We calculated electron affinity and band gap for 10 films with (010) faces with PBE0@PBE, using GPAW 26.7.0, and put the results in the table below. The geometries come from an earlier relaxation with PBE.

| crystal | crystal structure | film | electron affinity (eV) | band gap (eV) |
|---|---|---|---|---|
| AlGa2As3(010) | Imm2 | 18.3 Å | 3.5 | 2.274 |
| TaNbO5(010) | Cm | 5.8 Å | 2.7 | 5.159 |
| Ta2O5(010) | Cmmm | 13.1 Å | 3.8 | 3.461 |
| Li2AgBr3(010) | C2/m | 18.0 Å | 2.6 | 4.557 |
| BaGa2As2(010) | P2_1/c | 10.1 Å | 3.0 | 1.695 |
| Ca2BrF3(010) | – | 8 Å, Br at the surface | 2.5 | 4.654 |
| Al3BP4(010) | Cm | 9.3 Å | 3.4 | 2.878 |
| Mg3CdO4(010) | C2/m | 7.7 Å | 3.2 | 2.994 |
| YF3(010) | Pnma | 3.5 Å | 1.5 | 9.840 |
| LaYO3(010) | P2_1/m | 5.7 Å | 0.8 | 4.636 |

Electron affinity and band gap mostly pull in opposite directions in this table. One exception is Ta2O5(010) against BaGa2As2(010): Ta2O5(010) has the larger electron affinity (3.8 eV versus 3.0 eV), but its band gap is larger, 3.461 eV versus 1.695 eV. The largest electron affinity in the table belongs to Ta2O5(010), at 3.8 eV, and the smallest to LaYO3(010), at 0.8 eV.